The ionisation energy and minimum direct gap in this table belong to 16 films that contain aluminium and result from calculations with LDA in CP2K. All calculations use geometries relaxed beforehand with PBEsol.

\begin{tabular}{lrrrr}
\hline
crystal & crystal structure & film & ionisation energy (eV) & minimum direct gap (eV) \\
\hline
AlGaInN3(100) & C2/m & 22.5 Å & 6.91 & 0.2 \\
Al5As4P(100) & I-4 & 13.4 Å & 4.85 & 0.6 \\
Al2In2AsN3(010) & Cm & 8.8 Å & 5.19 & 0.6 \\
InAlN2(100) & Pmn2\_1 & 4.9 Å & 5.49 & 0.7 \\
Al2B3P5(010) & Cm & 6.8 Å & 5.65 & 0.8 \\
AlInCu2O4(10-10) & P-3m1 & 10.6 Å & 5.33 & 0.8 \\
Al2GaIn3As3P3(010) & Cm & 18.4 Å & 5.29 & 1.1 \\
ScAlGaN3(110) & I4mm & 4.3 Å & 4.46 & 1.3 \\
GaAlSb2(11-20) & R3m & 4.3 Å & 5.14 & 1.4 \\
Al2Ga2AsP2Cl3(100) & – & 10 Å, As at the surface & 5.47 & 1.5 \\
Al2Ga2SiO8(001) & C2/m & 22.3 Å & 7.01 & 1.7 \\
Al2CS(11-20) & R3m & 3.4 Å & 4.83 & 1.9 \\
Ga3AlN4(010) & Cm & 6.3 Å & 6.23 & 2.1 \\
ScAlN2(11-20) & P3m1 & 8.3 Å & 4.56 & 2.3 \\
AlN(10-10) & wurtzite & 8.1 Å & 5.89 & 2.7 \\
ScAlO3(11-20) & R3c & 7.6 Å & 6.89 & 3.6 \\
\hline
\end{tabular}

Of all entries, Al2Ga2SiO8(001) shows the highest ionisation energy (7.01 eV) and ScAlGaN3(110) the lowest (4.46 eV). If you sort by ionisation energy, the minimum direct gaps come out with no clear pattern.

If you average the ionisation energy over the 3 crystals that contain oxygen, you get 6.41 eV. For the remaining crystals you get 5.38 eV. The ionisation energy is 6.91 eV for AlGaInN3(100) and 6.89 eV for ScAlO3(11-20), almost equal. The minimum direct gap, however, is 0.2 eV for AlGaInN3(100) and 3.6 eV for ScAlO3(11-20).